We calculated the minimum direct gap and mean nearest-neighbour distance of 10 crystals of space group P2_1/m with PBE, using VASP 6.6.1, and collect the values below. The mean atomic mass column is computed from the chemical formula alone.

```
crystal     mean atomic mass (u)  minimum direct gap (eV)  mean nearest-neighbour distance (Å)
Mg2Ga2O5                   29.78                      2.6                                 1.89
Li4H3ClO3                  10.38                      4.7                                 1.46
CsAsH2O4                   34.23                      3.9                                 1.51
Li4H3IO3                   18.70                      4.4                                 1.50
ZrTiO4                     33.85                      2.8                                 1.98
Sc3InN4                    38.21                      0.9                                 2.25
CsPH2O4                    28.74                      5.2                                 1.49
Li4H3BrO3                  14.43                      4.6                                 1.48
Sn2PbTe2Se                129.80                      0.2                                 3.11
Cu2BiSbS4                  73.26                      0.8                                 2.37
```

At the top of the minimum direct gap range stands CsPH2O4 with 5.2 eV. At the bottom stands Sn2PbTe2Se with 0.2 eV. The minimum direct gap and the mean nearest-neighbour distance tend to move in opposite directions. Where the minimum direct gap is larger, the mean nearest-neighbour distance is mostly smaller. Compare ZrTiO4 and Mg2Ga2O5: the minimum direct gap is 2.8 eV for ZrTiO4 and 2.6 eV for Mg2Ga2O5, while the mean nearest-neighbour distance is 1.98 Å and 1.89 Å. Against the tendency, the mean nearest-neighbour distance of ZrTiO4 is larger. Averaged over the 7 crystals that contain oxygen, the minimum direct gap is 4.0 eV. The remaining crystals average 0.6 eV.